For 14 crystals that contain vanadium, the mean nearest-neighbour distance and density were calculated with PBE, using GPAW 26.7.0, and the results are collected in the following table. The mean atomic mass is not a result of the calculations. It follows directly from the chemical formula.

```
crystal              mean nearest-neighbour distance (Å)  density (g/cm³)  mean atomic mass (u)
NbVO5 (Pmc2_1)                                      1.77            3.303                 31.98
HfVSe4 (P4/mmm)                                     2.76            6.876                 90.89
TaVTe5Se3 (P1)                                      2.73            6.827                110.68
Sr2VInO6 (P4/mmm)                                   2.12            5.484                 43.70
LuVO4 (I4_1/a)                                      1.84            6.863                 48.32
Ti3V2Si3 (P6_3/mcm)                                 2.54            4.733                 41.22
ScTaV4 (F-43m)                                      2.71            7.492                 71.61
TaV3C4 (P-6m2)                                      2.03            6.941                 47.73
V3W (Fm-3m)                                         2.64            9.876                 84.17
V4Co4Si3Sn (P-43m)                                  2.37            6.319                 53.54
VO (I4/mmm)                                         2.14            5.652                 33.47
ScVSi2 (Pmn2_1)                                     2.49            4.072                 38.02
ZrVPb2S6 (P-3m1)                                    2.50            5.064                 74.89
TiTaV2O8 (Pm)                                       1.93            5.811                 38.22
```

- HfVSe4 shows the largest mean nearest-neighbour distance in the table (2.76 Å), while the smallest belongs to NbVO5 (1.77 Å).
- On the whole, the crystals with the higher mean atomic mass are also those with the larger mean nearest-neighbour distance.
- LuVO4 and ScVSi2 form an exception: with mean atomic mass values of 48.32 u and 38.02 u, the mean nearest-neighbour distance of LuVO4 (1.84 Å) is smaller than that of ScVSi2 (2.49 Å).
- ScVSi2 (mean atomic mass 38.02 u, mean nearest-neighbour distance 2.49 Å) and TiTaV2O8 (mean atomic mass 38.22 u, mean nearest-neighbour distance 1.93 Å) agree closely in the first property and differ clearly in the second.